## Point defects in crystals that contain cobalt: density of states near the Fermi level and substitution energy

The table below lists the density of states near the Fermi level and substitution energy of 10 point defects in crystals that contain cobalt, all calculated with PBEsol in VASP.

| crystal | crystal structure | defect | DOS within 0.4 eV of the Fermi level (states/eV per atom) | substitution energy (eV) |
|---|---|---|---|---|
| CoAg | R-3m | Ru-doped, cell of 32 atoms | 1.12 | 0.30 |
| CrCo2Si | Heusler | Nb-doped, cell of 32 atoms | 0.67 | -0.19 |
| TaAlCo2 | Heusler | Pb-doped, cell of 32 atoms | 0.62 | 2.83 |
| ZrCo2 | cubic Laves | Al-doped, cell of 24 atoms | 1.21 | -0.52 |
| CoNiSi2 | Pmmm | Pt-doped, −3.6% biaxial strain in the (100) plane, cell of 32 atoms | 0.51 | 1.03 |
| Co3Ru2Si5 | P4/mmm | Ga-doped, cell of 40 atoms | 0.47 | 3.02 |
| TiAlCo2 | Heusler | Ni-doped, cell of 32 atoms | 0.64 | 0.12 |
| Al2CoNi3 | P4mm | Ga-doped, cell of 24 atoms | 1.06 | 0.43 |
| Co3NiSi8 | C2/m | Ga-doped, cell of 36 atoms | 0.29 | 0.61 |
| MnGaCo2 | Heusler | Cu-doped, cell of 32 atoms | 0.76 | 0.88 |

The density of states near the Fermi level ranges from 0.29 states/eV per atom for Ga-doped Co3NiSi8 up to 1.21 states/eV per atom for Al-doped ZrCo2. In most rows, the density of states near the Fermi level is lower when the substitution energy is higher. This is a tendency rather than a strict rule. An exception appears with Pb-doped TaAlCo2 and Ga-doped Co3NiSi8. Although Pb-doped TaAlCo2 has the higher substitution energy (2.83 eV against 0.61 eV), its density of states near the Fermi level of 0.62 states/eV per atom is higher than the 0.29 states/eV per atom of Ga-doped Co3NiSi8. Splitting the table helps here. The 4 crystals that contain silicon average 0.48 states/eV per atom in density of states near the Fermi level, while the rest average 0.90 states/eV per atom.

All defects here are neutral. Their energies refer to atoms exchanged with the pure elements.